Data set: band gap and ionisation energy of films with (11-20) faces

The table below gives calculated band gap and ionisation energy for 8 films with (11-20) faces, obtained with PBE+D3(BJ) as implemented in GPAW. Before these calculations, all geometries had been optimised using LDA.

\begin{tabular}{lrrrr}
\hline
crystal & crystal structure & film & band gap (eV) & ionisation energy (eV) \\
\hline
RbLiO(11-20) & P6\_3/mmc & 3.4 Å & 0.7 & 1.80 \\
SrAgAs(11-20) & P6\_3/mmc & 8.9 Å & 0.3 & 3.60 \\
GaInBiAs(11-20) & P3m1 & 8.7 Å & 0.8 & 4.55 \\
SiGeSn2(11-20) & R3m & 6.3 Å, H-capped & 1.2 & 4.60 \\
GaInAsP(11-20) & R3m & 8.1 Å & 1.2 & 5.10 \\
AlInAsP(11-20) & R3m & 8.1 Å & 1.3 & 5.34 \\
GaAlP2(11-20) & P3m1 & 7.6 Å & 1.9 & 5.61 \\
ZnCdSe2(11-20) & R3m & 8.1 Å & 1.7 & 5.65 \\
\hline
\end{tabular}

The values of ionisation energy span from 1.80 eV (RbLiO(11-20)) up to 5.65 eV (ZnCdSe2(11-20)). There is a broad tendency for a larger band gap to go with a higher ionisation energy. One counter-example is RbLiO(11-20), whose band gap of 0.7 eV is larger than the 0.3 eV of SrAgAs(11-20). Even so, its ionisation energy is lower, at 1.80 eV compared with 3.60 eV.